**Calculated mean nearest-neighbour distance and formation energy for crystals that contain gallium**

The table lists mean nearest-neighbour distance and formation energy for 8 crystals that contain gallium. All values were calculated with SevenNet-l3i5 in SevenNet.

| crystal | structure | mean nearest-neighbour distance (Å) | formation energy (eV/atom) |
|---|---|---|---|
| LaGaO3 | P6_3/mmc | 2.0346 | -2.61 |
| ScAlGaInO6 | R3 | 1.9689 | -2.44 |
| GaAgO2 | P3m1 | 1.9551 | -0.94 |
| Al2GaInN4 | I-4 | 1.9475 | -0.80 |
| ScGaIn2N4 | I-4 | 2.0509 | -0.48 |
| AlGa4InP6 | P3m1 | 2.4034 | -0.40 |
| AlGaIn2As4 | Amm2 | 2.5497 | -0.32 |
| GaIn2P3 | P3m1 | 2.4770 | -0.26 |

Sort the crystals by mean nearest-neighbour distance. The formation energy then mostly rises along the list. So a larger mean nearest-neighbour distance tends to go with a higher formation energy. The tendency does not hold for LaGaO3 and Al2GaInN4. The mean nearest-neighbour distance is 2.0346 Å for LaGaO3 and 1.9475 Å for Al2GaInN4. The formation energy is -2.61 eV/atom for LaGaO3 and -0.80 eV/atom for Al2GaInN4, so lower for LaGaO3. Compare LaGaO3 and ScGaIn2N4. The mean nearest-neighbour distance is almost equal (2.0346 Å, 2.0509 Å). The formation energy is not (-2.61 eV/atom, -0.48 eV/atom). Consider the 3 crystals that contain oxygen. On average their formation energy is -2.00 eV/atom. The remaining crystals average -0.45 eV/atom. The highest formation energy in the table belongs to GaIn2P3. The lowest belongs to LaGaO3.